Below are 9 crystals that contain tungsten. We calculated their minimum direct gaps with MS2, using VASP. Structure relaxation was a separate step. It used another method, rev-vdW-DF2. The column with mean atomic mass is not a result of the calculations. It follows directly from the formula.

| crystal | structure | mean atomic mass (u) | minimum direct gap (eV) |
|---|---|---|---|
| WMoSeS3 | P3m1 | 76 | 1.646 |
| WMoS4 | P-6m2 | 68 | 1.510 |
| W2SeS3 | P2/m | 90 | 1.491 |
| WMoSe4 | P-6m2 | 99 | 1.291 |
| W4Te3Se5 | Pm | 126 | 0.981 |
| WMoTe4 | P-6m2 | 132 | 0.927 |
| WMoTe3S | Pmc2_1 | 116 | 0.865 |
| W2Mo2Te5Se3 | P3m1 | 120 | 0.804 |
| WMoTe3Se | P3m1 | 124 | 0.700 |

Crystals with a larger minimum direct gap tend to have a lower mean atomic mass. Compare W4Te3Se5 (minimum direct gap 0.981 eV, mean atomic mass 126 u) with WMoTe3S (minimum direct gap 0.865 eV, mean atomic mass 116 u). W4Te3Se5 has the larger minimum direct gap, yet the higher mean atomic mass. The mean minimum direct gap is 0.855 eV for the 5 crystals that contain tellurium. It is 1.484 eV for the remaining crystals.